# Comparison of crystals that contain aluminium by elastic constant C11, elastic constant C33 and mean nearest-neighbour distance

The 7 crystals that contain aluminium in the table were treated with LDA in VASP 6.6.1, and their elastic constant C11, elastic constant C33 and mean nearest-neighbour distance are given as calculated.

```
crystal    structure  C11 (GPa)  C33 (GPa)  mean nearest-neighbour distance (Å)
Al2SbAs          R3m      114.0        125                                2.502
AlGaSbP         P3m1      128.2        147                                2.422
TaAl2Ni        I-4m2      212.7        230                                2.652
Al2PN            R3m      188.6        282                                2.015
Al3NiPd         P3m1      244.4        293                                2.455
ScAl4GaN6       P3m1      347.7        338                                1.902
GaAlN2          P3m1      380.8        402                                1.896
```

Ordered by mean nearest-neighbour distance, the crystals fall roughly into the reverse order of elastic constant C33. TaAl2Ni is an exception: its mean nearest-neighbour distance is larger than that of Al2SbAs (2.652 Å against 2.502 Å), yet its elastic constant C33 is higher (230 GPa against 125 GPa). No crystal in the table exceeds TaAl2Ni in mean nearest-neighbour distance, at 2.652 Å, and none falls below GaAlN2, at 1.896 Å.